**Table: band gap and elastic constant C33 of crystals of space group P6_3/mmc that contain phosphorus**

Using VASP 6.6.1 at the PBEsol level, we calculated the band gap and elastic constant C33 of 9 crystals of space group P6_3/mmc that contain phosphorus. The values are listed below.

```
crystal  band gap (eV)  C33 (GPa)
Cu3P              0.00        285
SrAgP             0.20         79
BaAuP             0.00         88
Pb3BPO3           0.00         44
HgP2              0.18         24
K3P               0.25         35
SrLiP             1.20         73
Ca3BPO3           2.42        102
SrCuP             0.00        101
```

The elastic constant C33 and the band gap do not appear to be related in any clear way for these crystals. Ca3BPO3 and SrCuP have nearly the same elastic constant C33 (102 GPa and 101 GPa), but clearly different values of band gap: 2.42 eV and 0.00 eV.

Calculations with PBEsol usually give band gaps that are smaller than the measured values.